## Density of states near the Fermi level, maximum shift of a host atom and outward shift of the neighbours computed for point defects in crystals that contain aluminium

The density of states near the Fermi level, maximum shift of a host atom and outward shift of the neighbours given here for 7 point defects in crystals that contain aluminium are results of r2SCAN calculations carried out with the unnamed code.

```
crystal    crystal structure                                               defect  DOS within 0.4 eV of the Fermi level (states/eV per atom)  max. shift of a host atom (Å)  mean outward shift of neighbours (Å)
MgAl3B8                 Pmmm    Mg-on-Al antisite (site 2 of 2), cell of 48 atoms                                                      0.079                          0.030                                  0.03
AlGaBi2                 P3m1                  Bi-on-Ga antisite, cell of 36 atoms                                                      0.101                          0.308                                  0.31
Zr2Al4C5                R-3m  C vacancy (next to 3 Al and 3 Zr), cell of 43 atoms                                                      0.143                          0.160                                  0.11
Lu2AlGaB8               Amm2                  Ga-on-Lu antisite, cell of 24 atoms                                                      0.149                          0.156                                  0.01
Al3Rh2Ru              P4/mmm                  Rh-on-Ru antisite, cell of 24 atoms                                                      0.215                          0.020                                  0.02
LaYAl6                 P-6m2           Al vacancy (site 1 of 2), cell of 47 atoms                                                      0.355                          0.115                                 −0.01
AlNi               CsCl type                         Ni vacancy, cell of 31 atoms                                                      0.417                          0.043                                 −0.04
```

A tendency is seen for the outward shift of the neighbours to be smaller in crystals whose density of states near the Fermi level is higher. This does not hold for the Bi-on-Ga antisite in AlGaBi2 and the Mg-on-Al antisite in MgAl3B8. The density of states near the Fermi level of the Bi-on-Ga antisite in AlGaBi2 is higher, 0.101 states/eV per atom against 0.079 states/eV per atom, while its outward shift of the neighbours is larger, 0.31 Å against 0.03 Å.